Calculated work function, density of states near the Fermi level and surface energy are given here for 16 films with (110) faces. The method is PBEsol, and the program is VASP.

```
crystal	crystal structure	film	work function (eV)	DOS within 0.2 eV of the Fermi level (states/eV per atom)	surface energy (J/m²)
Li2GaIr(110)	F-43m	10.5 Å	3.9	0.3	1.2
Hf4TiN5(110)	I4/mmm	6.7 Å	2.4	0.4	1.7
In6CuAg(110)	C2/m	11.7 Å	4.0	0.4	0.4
NiSi(110)	P4/mmm	9.2 Å	4.8	0.5	1.2
Ni3Sn2Bi2(110)	C2/m	7.7 Å	4.4	0.5	0.9
IrRuSiGe(110)	P4mm	8.2 Å	5.0	0.6	1.4
NiIrSiGe(110)	Pmm2	4.5 Å	5.0	0.6	1.3
MnTe(110)	rock salt	7.9 Å	4.3	0.8	0.6
TiAlCoCu(110)	P4mm	4.0 Å	4.3	0.9	1.8
WGe2(110)	I4/mmm	4.7 Å	4.6	0.9	1.8
Al2FeIr(110)	Heusler	6.2 Å	4.8	1.1	2.4
CoNiPt(110)	I4mm	7.4 Å	5.2	1.2	2.5
Nb(110)	bcc	9.2 Å	4.6	1.3	2.3
Nb2CrFe(110)	P4/mmm	4.3 Å	4.4	1.3	2.6
Ti2CuAg(110)	P4mm	4.5 Å	4.3	1.3	1.8
MgSc2Al(110)	Heusler	4.9 Å	4.0	1.5	1.4
```

The surface energy and the density of states near the Fermi level tend to rise together in this table. Compare Hf4TiN5(110) with MnTe(110). The surface energy of Hf4TiN5(110) is higher: 1.7 J/m² against 0.6 J/m². The density of states near the Fermi level of Hf4TiN5(110) is lower: 0.4 states/eV per atom against 0.8 states/eV per atom.

Al2FeIr(110) and MgSc2Al(110) likewise run against the tendency. The surface energy of Al2FeIr(110), 2.4 J/m², is higher than that of MgSc2Al(110), 1.4 J/m². The density of states near the Fermi level of Al2FeIr(110), 1.1 states/eV per atom, is still lower than that of MgSc2Al(110), 1.5 states/eV per atom. Of the crystals in the table, MgSc2Al(110) has the highest density of states near the Fermi level, at 1.5 states/eV per atom. The lowest density of states near the Fermi level belongs to Li2GaIr(110), at 0.3 states/eV per atom.